## The effective hole mass and band gap of crystals that contain aluminium

We calculate the effective hole mass and band gap of 9 crystals that contain aluminium with TPSS in VASP 6.6.1, and the following table reports the results. Before these calculations, we relax the crystal structures with PBE. The formula of each crystal fixes its mean atomic mass, so this column is not a computed result.

| crystal | mean atomic mass (u) | hole mass (mₑ) | band gap (eV) |
|---|---|---|---|
| AlGa2InAs4 (Cm) | 72.62 | 0.072 | 0.4 |
| Al2Ga3As4P (R3m) | 59.38 | 0.151 | 1.0 |
| AlGaIn2P4 (R3m) | 56.28 | 0.206 | 1.0 |
| Al2InAs2P (Imm2) | 58.27 | 0.227 | 1.5 |
| Al2GaAs2P (Imm2) | 50.75 | 0.237 | 1.6 |
| ScAlGa2N4 (P4mm) | 33.43 | 0.322 | 0.9 |
| Al4As3P (P3m1) | 45.46 | 0.327 | 1.8 |
| ScAlN2 (R-3m) | 24.99 | 0.472 | 0.8 |
| Al3InB2N6 (P3m1) | 25.12 | 0.793 | 0.9 |

The data reveal no systematic link between the band gap and the mean atomic mass. Al4As3P shows the largest band gap in the table (1.8 eV), while AlGa2InAs4 shows the smallest (0.4 eV).